Films with (001) faces: computed surface energy and mean nearest-neighbour distance

The table lists the surface energy and mean nearest-neighbour distance of 8 films with (001) faces, which we calculate with MACE-MPA-0 in MACE.

| crystal | crystal structure | film | surface energy (J/m²) | mean nearest-neighbour distance (Å) |
|---|---|---|---|---|
| SiO2(001) | rutile | 6.7 Å | 2.7 | 1.723 |
| HfGeO4(001) | I4_1/a | 10.4 Å | 0.9 | 1.850 |
| BaMoO4(001) | I4_1/a | 9.5 Å | 0.4 | 1.967 |
| LaNbO4(001) | I4_1/a | 8.8 Å | 0.7 | 1.980 |
| LaGaO3(001) | Pnma | 5.5 Å | 1.0 | 2.033 |
| CoIr(001) | C2/m | 8.6 Å | 2.7 | 2.517 |
| RuGe(001) | P2_13 | 7.2 Å | 1.6 | 2.525 |
| LuAgSe2(001) | P2_12_12_1 | 20.1 Å | 0.4 | 2.683 |

The mean nearest-neighbour distance barely separates CoIr(001) (2.517 Å) from RuGe(001) (2.525 Å), while the surface energy does: 2.7 J/m² against 1.6 J/m². In this table the mean nearest-neighbour distance and the surface energy show no clear relation.